## Calculated formation energy, volume per atom, density and band gap for crystals of space group Pmm2 that contain oxygen

The table below lists the formation energy, volume per atom, density and band gap of 15 crystals of space group Pmm2 that contain oxygen, all calculated with LDA in VASP 6.6.1. Remember that some of these crystals exist only on paper, and calculations of this kind do not show whether all of them can be made.

```
crystal	formation energy (eV/atom)	volume per atom (Å³)	density (g/cm³)	band gap (eV)
ZrHf2SiO8	-3.454	10.186	8.2	1.887
Hf2TiTaO8	-3.551	10.192	9.7	0.000
Hf3TiO8	-3.802	10.276	9.6	2.679
Hf3SnO8	-3.460	10.725	10.1	2.807
TiNbPb2O6	-2.514	12.533	8.6	0.000
HfTiPb2O6	-2.795	12.961	9.4	2.185
KLaHf2O6	-3.703	13.312	7.9	3.460
Ba2ZrTiO6	-3.637	13.499	6.3	2.324
KLaZr2O6	-3.599	13.707	5.5	3.164
TiSnSO2	-1.978	14.703	5.2	0.000
TiSnSeO2	-1.821	16.062	5.7	0.000
SrTiSeO2	-2.615	16.747	4.9	1.038
YBiCl2O2	-2.526	16.949	6.5	3.473
TiSnTeO2	-1.611	19.024	5.7	0.000
LiInTeO	-1.068	20.059	5.5	0.000
```

Look at KLaHf2O6 next to YBiCl2O2. Both have about the same band gap (3.460 eV against 3.473 eV), but the formation energy is -3.703 eV/atom for KLaHf2O6 and -2.526 eV/atom for YBiCl2O2. As a general pattern, the formation energy tends to be lower where the band gap is larger. Some crystals may not follow it. Exceptions do occur, such as YBiCl2O2 compared with Hf2TiTaO8. With 3.473 eV against 0.000 eV, YBiCl2O2 has the larger band gap, but its formation energy (-2.526 eV/atom) is higher than that of Hf2TiTaO8 (-3.551 eV/atom). If we average separately, the 9 crystals that contain titanium reach a mean band gap of 0.914 eV, and the rest reach 2.465 eV.